# Calculated density and mean nearest-neighbour distance for a set of crystals of space group I4mm

The density and mean nearest-neighbour distance of 9 crystals of space group I4mm were determined by SevenNet-0 calculations in SevenNet and are presented below. The mean atomic mass is not a computed quantity but follows directly from the chemical formula.

```
crystal         mean atomic mass (u)  density (g/cm³)  mean nearest-neighbour distance (Å)
SrCeCuO4                        50.8             6.37                                2.077
LaFeGe3                         82.5             7.17                                2.496
Sr2CaTi2O7                      35.3             4.53                                2.095
ScIrSi3                         64.3             6.61                                2.463
CaMgMnO4                        26.2             3.82                                1.952
Ta2V2Si4As3P                    69.3             7.60                                2.540
BaSrRhO4                        56.0             6.18                                2.196
Ba3SrZr2Sn2O12                  55.6             6.20                                2.257
LuMgAlO4                        41.5             6.20                                1.871
```

Of all entries, Ta2V2Si4As3P shows the highest density, 7.60 g/cm³, whereas the density of CaMgMnO4, 3.82 g/cm³, is the lowest. A higher density is, for the most part, accompanied by a higher mean atomic mass.

A counterexample is given by SrCeCuO4 and BaSrRhO4. With a density of 6.37 g/cm³, SrCeCuO4 exceeds BaSrRhO4 (6.18 g/cm³) in this respect, but its mean atomic mass, 50.8 u, is lower than the 56.0 u found for BaSrRhO4. That BaSrRhO4 is less dense than SrCeCuO4 while having heavier atoms is explained entirely by its larger volume per atom, which is 15.052 Å³ for BaSrRhO4 and 13.227 Å³ for SrCeCuO4. Averaged over the 6 crystals that contain oxygen, the density is 5.55 g/cm³. The other crystals average 7.13 g/cm³.